Table of density of states near the Fermi level and net spin moment per atom for films that contain copper

The table gives calculated values for 6 films that contain copper. It shows the density of states near the Fermi level and net spin moment per atom. We used LDA in GPAW 26.7.0 for all of them. Before these calculations, the structures had been relaxed with a different method, PBEsol.

```
crystal	crystal structure	film	DOS within 0.2 eV of the Fermi level (states/eV per atom)	net moment per atom (μB)
Co2Cu3(001)	Immm	6.3 Å	1.37	0.74
Co3Cu(001)	–	8 Å, Cu at the surface	1.15	1.20
AlCoCuW(110)	P4mm	5.9 Å	1.07	0.12
TiCoCu(001)	–	9 Å, Co at the surface	1.02	0.10
CoCu5Pt(010)	Cm	6.5 Å	0.75	0.24
CoCu(10-10)	P-3m1	8.6 Å	0.73	0.79
```

The largest net spin moment per atom belongs to Co3Cu(001), with 1.20 μB. The smallest net spin moment per atom belongs to TiCoCu(001), with 0.10 μB. There is no clear trend between density of states near the Fermi level and net spin moment per atom in this set of crystals.